## The change in volume per atom and distance to the site's neighbours of germanium-doped crystals

The table below lists the change in volume per atom and distance to the site's neighbours of 14 germanium-doped crystals, all calculated at the GFN1-xTB level with tblite 0.8.0.

<table>
<tr><th>crystal</th><th>crystal structure</th><th>defect</th><th>change in volume (%)</th><th>mean distance to neighbours (Å)</th></tr>
<tr><td>AlGa2As3</td><td>Cm</td><td>Ge-doped, cell of 24 atoms</td><td>1.22</td><td>2.624</td></tr>
<tr><td>Al3Ga4As7</td><td>Cm</td><td>Ge-doped, cell of 28 atoms</td><td>1.08</td><td>2.616</td></tr>
<tr><td>Ga3AlAs4</td><td>P-4m2</td><td>Ge-doped, +1% biaxial strain in the (001) plane, cell of 32 atoms</td><td>0.34</td><td>2.608</td></tr>
<tr><td>AlGa5As5P</td><td>Pm</td><td>Ge-doped, cell of 24 atoms</td><td>0.64</td><td>2.567</td></tr>
<tr><td>AlGa2InAs4</td><td>P-4m2</td><td>Ge-doped, cell of 32 atoms</td><td>0.10</td><td>2.560</td></tr>
<tr><td>Al3Ga2As5</td><td>R3m</td><td>Ge-doped, cell of 30 atoms</td><td>1.61</td><td>2.540</td></tr>
<tr><td>Al4AsP3</td><td>R3m</td><td>Ge-doped, cell of 32 atoms</td><td>1.03</td><td>2.525</td></tr>
<tr><td>Ga6BiAs5</td><td>Cm</td><td>Ge-doped, cell of 36 atoms</td><td>0.67</td><td>2.499</td></tr>
<tr><td>Ti8C5</td><td>R-3m</td><td>Ge-doped, cell of 26 atoms</td><td>4.40</td><td>2.457</td></tr>
<tr><td>AlGa2InP4</td><td>P-42m</td><td>Ge-doped, cell of 32 atoms</td><td>0.80</td><td>2.413</td></tr>
<tr><td>GaIn2P3</td><td>P3m1</td><td>Ge-doped, +0.5% biaxial strain in the (0001) plane, cell of 24 atoms</td><td>-0.76</td><td>2.371</td></tr>
<tr><td>Si4PbC5</td><td>R3m</td><td>Ge-doped, cell of 40 atoms</td><td>0.34</td><td>2.048</td></tr>
<tr><td>Si4SnC5</td><td>P3m1</td><td>Ge-doped, cell of 30 atoms</td><td>0.46</td><td>2.030</td></tr>
<tr><td>C</td><td>diamond</td><td>Ge-doped, cell of 54 atoms</td><td>3.93</td><td>1.787</td></tr>
</table>

The extremes of distance to the site's neighbours are found in Ge-doped AlGa2As3 (2.624 Å) and Ge-doped C (1.787 Å). The change in volume per atom does not appear to follow the distance to the site's neighbours in any consistent way here. A mean distance to the site's neighbours of 2.080 Å is found for the 4 crystals that contain carbon, and one of 2.532 Å for the remaining crystals.